## Silicon vacancies: maximum gap near the Fermi level and maximum atomic spin moment

For 10 silicon vacancies, the maximum gap near the Fermi level and maximum atomic spin moment were calculated with r2SCAN, using VASP 6.6.1. The results are given in the following table. The atomic positions and cell shapes were taken from an earlier relaxation with PBE.

\begin{tabular}{lrrrr}
\hline
crystal & crystal structure & defect & max. gap near the Fermi level (eV) & max. spin moment of an atom (μB) \\
\hline
Si3Ge3N8 & Pm & Si vacancy (site 1 of 3), cell of 27 atoms & 2.1 & 0.4 \\
Si3GeO8 & Cmmm & Si vacancy (site 1 of 2), cell of 23 atoms & 3.8 & 0.5 \\
Si5GeN8 & R-3m & Si vacancy (6-fold site), cell of 27 atoms & 0.5 & 0.5 \\
Si2GeN4 & Cc & Si vacancy (site 1 of 2), cell of 27 atoms & 2.1 & 0.5 \\
HfSiO4 & Cmmm & Si vacancy, cell of 23 atoms & 2.7 & 0.6 \\
SiGeO4 & P2/c & Si vacancy, cell of 23 atoms & 3.0 & 0.6 \\
Si4GeSnN8 & Pm & Si vacancy (site 1 of 4), cell of 27 atoms & 1.3 & 0.6 \\
Si3N4 & P31c & Si vacancy (site 2 of 2), cell of 27 atoms & 3.5 & 0.7 \\
SiO2 & P4\_12\_12 & Si vacancy, cell of 23 atoms & 3.9 & 0.8 \\
SnSiO4 & C222\_1 & Si vacancy, cell of 23 atoms & 1.6 & 0.9 \\
\hline
\end{tabular}

- The largest maximum gap near the Fermi level in the table was found for the Si vacancy in SiO2 (3.9 eV), the smallest for the Si vacancy in Si5GeN8 (0.5 eV).
- Ordering the crystals by maximum gap near the Fermi level did not bring their maximum atomic spin moment into any evident pattern.
- A mean maximum gap near the Fermi level of 3.0 eV was found for the 5 crystals that contain oxygen, and one of 1.9 eV for the rest.